Each row of the table is one of 10 crystals of space group I-42d. The columns give the density, volume per atom and band gap. All entries were obtained with HISS in the unnamed plane-wave code.

| crystal | density (g/cm³) | volume per atom (Å³) | band gap (eV) |
|---|---|---|---|
| GePbP2 | 6.0 | 23.6 | 0.27 |
| ZnPbP2 | 5.9 | 23.5 | 0.99 |
| ZnGeSb2 | 5.6 | 28.1 | 0.93 |
| GaAgSe2 | 5.6 | 24.7 | 1.93 |
| SiPbP2 | 5.5 | 22.3 | 0.31 |
| LiGaSe2 | 4.2 | 23.0 | 3.70 |
| MgGeAs2 | 4.2 | 24.3 | 2.00 |
| SiSnP2 | 4.1 | 21.3 | 0.00 |
| CdSiP2 | 4.0 | 21.0 | 2.27 |
| SiO2 | 2.1 | 15.5 | 8.55 |

The density and the volume per atom tend to rise together. This holds for most, though not necessarily all, entries. GePbP2 does not fit this pattern when set beside ZnGeSb2. Its density is higher, 6.0 g/cm³ against 5.6 g/cm³. Its volume per atom is smaller, 23.6 Å³ against 28.1 Å³.

Relation used: density equals mean atomic mass over volume per atom. Units: u for mass, Å³ for volume. Conversion factor to g/cm³: 1.6605. The mean volume per atom is 20.0 Å³ for the 4 crystals that contain silicon. For the rest it is 24.5 Å³. Compare ZnGeSb2 with SiPbP2. Their densities nearly match, 5.6 g/cm³ against 5.5 g/cm³. Their volumes per atom, 28.1 Å³ and 22.3 Å³, are clearly apart. ZnGeSb2 has the largest volume per atom of the table, 28.1 Å³. SiO2 has the smallest, 15.5 Å³.